Computed ionisation energy and electron affinity for sheets that contain gallium

With r2SCAN+rVV10 in VASP, the ionisation energy and electron affinity were calculated for 7 sheets that contain gallium. The table collects the results. Before these calculations, the crystal structures had been relaxed with r2SCAN+D3(BJ).

```
crystal              form  ionisation energy (eV)  electron affinity (eV)
Ga2In4TeSe5  single layer                   5.755                   4.254
GaInSe2          2 layers                   5.743                   4.213
Ga5InTe6         2 layers                   5.149                   3.915
GaS              3 layers                   5.980                   3.696
GaSe             2 layers                   5.702                   3.682
Ga2SeS           2 layers                   5.889                   3.670
Al2GaTe3         2 layers                   5.176                   3.321
```

Knowing the ionisation energy of a crystal here says little about its electron affinity.